### Fermi velocity and mean nearest-neighbour distance computed for crystals of two elements

Values of Fermi velocity and mean nearest-neighbour distance for 8 crystals of two elements follow. They were calculated with LAK in VASP. The formula alone gives the mean atomic mass. It is not a calculated result.

```
crystal             mean Fermi velocity (×10⁵ m/s)  mean nearest-neighbour distance (Å)  mean atomic mass (u)
TaNb (Cmmm)                                   5.32                                 2.92                 136.9
TaRu3 (Cu3Au type)                            4.85                                 2.78                 121.0
Li3Si (Cu3Au type)                            6.93                                 2.78                  12.2
MgIn (P4/mmm)                                13.36                                 3.19                  69.6
AlPd (CsCl type)                             10.84                                 2.68                  66.7
Nb2C (CdI2 type)                              3.75                                 2.21                  65.9
Ti2O (CdI2 type)                              4.16                                 2.17                  37.2
HfN (NiAs type)                               5.22                                 2.28                  96.2
```

In most cases a crystal with a larger mean nearest-neighbour distance also has a higher Fermi velocity. The trend does not hold for TaNb and AlPd. TaNb has the larger mean nearest-neighbour distance, 2.92 Å against 2.68 Å, but its Fermi velocity is lower, 5.32 ×10⁵ m/s against 10.84 ×10⁵ m/s.